Comparing Young's modulus and lattice parameter a across crystals with the rock-salt structure

This table lists the Young's modulus and lattice parameter a of 10 crystals with the rock-salt structure. The values were calculated with PET-OMat-S in UPET 0.3.1.

| crystal | Young's modulus (GPa) | a (Å) |
|---|---|---|
| CrN | 332.9 | 4.128 |
| InP | 89.5 | 5.537 |
| GeSb | 53.1 | 5.829 |
| CeS | 103.4 | 5.694 |
| RbF | 34.3 | 5.741 |
| PbBi | 37.8 | 6.512 |
| BiSe | 41.2 | 6.144 |
| AlN | 441.3 | 4.068 |
| CrTe | 68.3 | 5.729 |
| TlBr | 16.8 | 6.772 |

AlN has a Young's modulus of 441.3 GPa. This is the highest Young's modulus in the table. TlBr has the lowest Young's modulus, at 16.8 GPa. Most crystals with a higher Young's modulus show a smaller lattice parameter a. This does not have to hold for every pair. The trend does not hold for BiSe and RbF. BiSe has a Young's modulus of 41.2 GPa, while RbF has 34.3 GPa. However, BiSe has a lattice parameter a of 6.144 Å, which is larger than the 5.741 Å of RbF.